We report here the work function and maximum atomic spin moment of 10 films with (001) faces, each calculated with PBE in VASP.

| crystal | crystal structure | film | work function (eV) | max. spin moment of an atom (μB) |
|---|---|---|---|---|
| LaGd2Se3(001) | – | 9 Å, Gd at the surface | 2.71 | 6.63 |
| MnO(001) | rock salt | 8.9 Å | 3.15 | 4.39 |
| Fe(001) | bcc | 4.3 Å | 3.78 | 2.92 |
| AlCo2Ru2(001) | – | 7 Å, Co at the surface | 4.27 | 2.08 |
| Fe2Ni3(001) | Immm | 12.6 Å | 4.46 | 2.71 |
| FeCo4(001) | Immm | 6.3 Å | 4.48 | 2.67 |
| Ni2WMo(001) | – | 11 Å, W at the surface | 4.49 | 0.31 |
| KMnS2(001) | C2/c | 12.2 Å | 4.58 | 2.97 |
| MnGaGe(001) | P4/nmm | 5.9 Å | 4.73 | 2.37 |
| FeB(001) | Cmcm | 10.3 Å | 4.96 | 1.78 |

Crystals with a larger work function tend to have a smaller maximum atomic spin moment. For KMnS2(001) and AlCo2Ru2(001), the trend does not hold: the work function is 4.58 eV for KMnS2(001) and 4.27 eV for AlCo2Ru2(001), whereas the maximum atomic spin moment is 2.97 μB and 2.08 μB, respectively, so the maximum atomic spin moment of KMnS2(001) is larger. Likewise, MnGaGe(001) shows a larger work function than Ni2WMo(001) (4.73 eV and 4.49 eV, respectively) but a maximum atomic spin moment that is larger (2.37 μB against 0.31 μB). Among the crystals listed, the largest maximum atomic spin moment is found for LaGd2Se3(001), at 6.63 μB, while Ni2WMo(001) has the smallest, at 0.31 μB.